# Results for crystals of four elements: Debye temperature and volume per atom

Here are 12 crystals of four elements with their Debye temperature and volume per atom, calculated with MACE-MPA-0 using MACE 0.3.16. Only the mean atomic mass is not a result of the calculations, since it follows from the formula. Keep in mind that some of these crystals exist only on paper, and the calculations say nothing about whether each one can be made.

```
crystal	structure	elastic Debye temperature (K)	mean atomic mass (u)	volume per atom (Å³)
AgAu3Bi4O8	Imm2	167.2	103.92	18.562
BaSr3I4O2	Cm	135.8	93.98	33.990
Nb6AlSnC2	Fm-3m	369.6	72.72	15.609
Ni6SiGeSn	P-6	299.0	63.51	12.771
Ba4NbInO8	C2/m	358.4	63.22	17.283
B8Sb4As3P	I-4m2	417.9	51.83	15.746
K2HfRuO6	Fm-3m	533.5	45.38	13.111
SrCaGe2O6	Pmma	678.0	36.90	11.160
LiCuRu2O6	R32	466.8	36.86	10.215
TiCrAlC	P3m1	690.6	34.71	12.410
Li4TaNb3O12	R3	495.0	33.97	11.066
AlGaB2O6	R-3	835.9	21.43	8.599
```

Where the mean atomic mass is higher, the Debye temperature tends to be lower. K2HfRuO6 and LiCuRu2O6 go the other way. The mean atomic mass is 45.38 u for K2HfRuO6 and 36.86 u for LiCuRu2O6, so higher for K2HfRuO6, but the Debye temperature of K2HfRuO6 is higher, 533.5 K against 466.8 K.

SrCaGe2O6 and Li4TaNb3O12 are another exception: SrCaGe2O6 has the higher mean atomic mass (36.90 u against 33.97 u), yet its Debye temperature is higher than that of Li4TaNb3O12 (678.0 K against 495.0 K). Looking at Debye temperature, AlGaB2O6 comes out highest at 835.9 K and BaSr3I4O2 lowest at 135.8 K.